# Table of maximum atomic spin moment and maximum gap near the Fermi level for point defects in crystals that contain oxygen

Calculated values of maximum atomic spin moment and maximum gap near the Fermi level for 6 point defects in crystals that contain oxygen follow. Method: PBE, program: Quantum ESPRESSO.

```
crystal    crystal structure                                      defect  max. spin moment of an atom (μB)  max. gap near the Fermi level (eV)
KBe2BO3F2                R32                 K vacancy, cell of 35 atoms                             0.082                                6.44
Sr3P2O8                 R-3m  Sr vacancy (6-fold site), cell of 51 atoms                             0.099                                5.43
ZrHfO4                 P-4m2                  La-doped, cell of 24 atoms                             0.093                                4.05
Zr3HfO8                I-42m                                    8.33% Bi                             0.131                                3.02
ZrO2                  P2_1/c                                     6.25% N                             0.531                                2.75
Al2O3                    R3m           Al interstitial, cell of 36 atoms                             0.028                                1.52
```

Sorting by maximum atomic spin moment gives no recognizable pattern in maximum gap near the Fermi level. For the remaining entries the mean maximum atomic spin moment is 0.070 μB, against 0.252 μB for the 3 that contain zirconium.